We look at 8 films that contain cadmium. The table gives their mean nearest-neighbour distance and surface energy. The values were calculated in the chgnet package with CHGNet 0.3.0.

\begin{tabular}{lrrrr}
\hline
crystal & crystal structure & film & mean nearest-neighbour distance (Å) & surface energy (J/m²) \\
\hline
TaVCdO6(010) & Cm & 7.4 Å & 1.846 & 0.47 \\
MgZn2CdO4(010) & Amm2 & 11.8 Å & 1.975 & 1.72 \\
ZnCdO2(11-20) & R3m & 6.9 Å & 1.990 & 0.49 \\
CdO(11-20) & wurtzite & 5.5 Å & 2.151 & 0.58 \\
MgCd5SeS5(10-10) & P31m & 12.4 Å & 2.519 & 0.20 \\
CdHgTeS(11-20) & P3m1 & 4.4 Å & 2.563 & 0.05 \\
Zn2CdTe3(11-20) & P3m1 & 8.9 Å & 2.651 & 0.07 \\
MgCdTe2(11-20) & R3m & 6.9 Å & 2.744 & 0.15 \\
\hline
\end{tabular}

MgCdTe2(11-20) has the largest mean nearest-neighbour distance in the table, 2.744 Å. The smallest mean nearest-neighbour distance belongs to TaVCdO6(010), with 1.846 Å. Sort the crystals by surface energy. The mean nearest-neighbour distance then mostly falls. So a higher surface energy tends to mean a smaller mean nearest-neighbour distance. The trend fails for CdO(11-20) and TaVCdO6(010). Their surface energy values are 0.58 J/m² and 0.47 J/m². Their mean nearest-neighbour distance values are 2.151 Å and 1.846 Å. The mean nearest-neighbour distance of CdO(11-20) is larger, although its surface energy is higher. Likewise, MgCdTe2(11-20) does not follow the trend when set beside CdHgTeS(11-20). It has a higher surface energy (0.15 J/m² against 0.05 J/m²). Yet its mean nearest-neighbour distance is larger (2.744 Å against 2.563 Å).